For 8 crystals of the CsCl type I ran PBEsol calculations in VASP 6.6.1. The table shows the resulting lattice parameter a, formation energy and Grüneisen parameter.

```json
[
  {"crystal": "GaNi", "a (Å)": 2.87, "formation energy (eV/atom)": -0.4219, "Grüneisen parameter at 300 K": 2.6},
  {"crystal": "CuPd", "a (Å)": 2.96, "formation energy (eV/atom)": -0.1085, "Grüneisen parameter at 300 K": 2.2},
  {"crystal": "GaCo", "a (Å)": 2.84, "formation energy (eV/atom)": -0.3431, "Grüneisen parameter at 300 K": 2.1},
  {"crystal": "AlNi", "a (Å)": 2.86, "formation energy (eV/atom)": -0.6850, "Grüneisen parameter at 300 K": 1.9},
  {"crystal": "YIr", "a (Å)": 3.38, "formation energy (eV/atom)": -0.7773, "Grüneisen parameter at 300 K": 1.7},
  {"crystal": "YRh", "a (Å)": 3.38, "formation energy (eV/atom)": -0.8029, "Grüneisen parameter at 300 K": 1.7},
  {"crystal": "YCu", "a (Å)": 3.42, "formation energy (eV/atom)": -0.2217, "Grüneisen parameter at 300 K": 1.5},
  {"crystal": "LaIn", "a (Å)": 3.89, "formation energy (eV/atom)": -0.5312, "Grüneisen parameter at 300 K": 1.4}
]
```

As a rough trend, the entries with a larger lattice parameter a have a smaller Grüneisen parameter. It doesn't hold for every pair. For GaNi I get a lattice parameter a of 2.87 Å and a Grüneisen parameter of 2.6, for GaCo a lattice parameter a of 2.84 Å and a Grüneisen parameter of 2.1, so GaNi has the larger lattice parameter a but its Grüneisen parameter is larger.

Averaged over the 3 crystals that contain yttrium, the Grüneisen parameter is 1.6. For the rest it is 2.0. The Grüneisen parameter ranges from 1.4 for LaIn up to 2.6 for GaNi.